The following table contains calculated values of mean nearest-neighbour distance, band gap and density for 13 crystals that contain sulfur. The calculations were carried out in VASP 6.6.1 with MS-B86bl. The column of mean atomic mass was not produced by the calculations. It is simply worked out from the formula.

| crystal | structure | mean nearest-neighbour distance (Å) | mean atomic mass (u) | band gap (eV) | density (g/cm³) |
|---|---|---|---|---|---|
| Ba3SeS2 | P-3m1 | 3.2598 | 93 | 2.53 | 4.388 |
| LiNbS3 | R3c | 2.3520 | 39 | 1.09 | 3.257 |
| Sr3SeS2 | P-3m1 | 3.0830 | 68 | 2.82 | 3.792 |
| CdS | R3m | 2.5662 | 72 | 1.47 | 4.607 |
| HgPb3S4 | P-43m | 2.7146 | 119 | 0.23 | 5.808 |
| VCu3S4 | P-43m | 2.2460 | 46 | 1.23 | 3.901 |
| HgS | zinc blende | 2.5850 | 116 | 0.00 | 7.263 |
| PbS | zinc blende | 2.8799 | 120 | 1.07 | 5.402 |
| HgPbS2 | P-4m2 | 2.6733 | 118 | 0.71 | 6.254 |
| ZrSiS4 | I4_1/amd | 2.2140 | 41 | 1.86 | 3.172 |
| CdS | wurtzite | 2.5666 | 72 | 1.51 | 4.604 |
| Hg3PbS4 | P-43m | 2.6320 | 117 | 0.74 | 6.741 |
| LiAlS2 | I-42d | 2.3225 | 25 | 4.15 | 1.999 |

It can be seen that mean atomic mass and mean nearest-neighbour distance mostly rise together: the crystals with a higher mean atomic mass usually have a larger mean nearest-neighbour distance. Not all crystals follow the trend, as HgS and Sr3SeS2 show. The mean atomic mass is higher for HgS (116 u versus 68 u), but the mean nearest-neighbour distance of HgS, 2.5850 Å, is smaller than that of Sr3SeS2, 3.0830 Å. Of all crystals in the table, Ba3SeS2 has the largest mean nearest-neighbour distance, 3.2598 Å, while ZrSiS4 has the smallest mean nearest-neighbour distance, 2.2140 Å.